For 12 sheets that contain tellurium, the table shows band gap, electron affinity and ionisation energy. These are results of LDA calculations run in GPAW. The structures had been relaxed beforehand with rev-vdW-DF2.

```json
[
  {"crystal": "GeSnTe2", "form": "single layer", "band gap (eV)": 0.765, "electron affinity (eV)": 3.914, "ionisation energy (eV)": 4.7},
  {"crystal": "GeSnBi4Te8", "form": "2 layers", "band gap (eV)": 0.553, "electron affinity (eV)": 4.356, "ionisation energy (eV)": 4.9},
  {"crystal": "CrSiTe3", "form": "2 layers", "band gap (eV)": 0.405, "electron affinity (eV)": 4.828, "ionisation energy (eV)": 5.2},
  {"crystal": "WTeSe", "form": "2 layers", "band gap (eV)": 1.117, "electron affinity (eV)": 3.790, "ionisation energy (eV)": 4.9},
  {"crystal": "Sn2TeSe", "form": "2 layers", "band gap (eV)": 0.607, "electron affinity (eV)": 3.897, "ionisation energy (eV)": 4.5},
  {"crystal": "PbBi2Te4", "form": "single layer", "band gap (eV)": 0.934, "electron affinity (eV)": 4.678, "ionisation energy (eV)": 5.6},
  {"crystal": "Sb4Te5Se", "form": "single layer", "band gap (eV)": 0.547, "electron affinity (eV)": 4.653, "ionisation energy (eV)": 5.2},
  {"crystal": "MoTe2", "form": "turned 180°, Te over Mo", "band gap (eV)": 0.960, "electron affinity (eV)": 4.103, "ionisation energy (eV)": 5.1},
  {"crystal": "SnTe", "form": "2 layers", "band gap (eV)": 0.202, "electron affinity (eV)": 4.135, "ionisation energy (eV)": 4.3},
  {"crystal": "Ge2Bi3SbTe8", "form": "2 layers", "band gap (eV)": 0.508, "electron affinity (eV)": 4.533, "ionisation energy (eV)": 5.0},
  {"crystal": "GeBi2Te4", "form": "parallel, Te over Bi", "band gap (eV)": 0.673, "electron affinity (eV)": 4.504, "ionisation energy (eV)": 5.2},
  {"crystal": "WTe2", "form": "turned 180°, Te over a hollow", "band gap (eV)": 1.075, "electron affinity (eV)": 3.891, "ionisation energy (eV)": 5.0}
]
```

- PbBi2Te4 has the highest ionisation energy in the table, at 5.6 eV, and SnTe the lowest, at 4.3 eV.
- On the whole, the ionisation energy is higher where the electron affinity is larger.
- SnTe goes against this. Its electron affinity is larger than that of WTe2 (4.135 eV against 3.891 eV), yet its ionisation energy is lower (4.3 eV against 5.0 eV).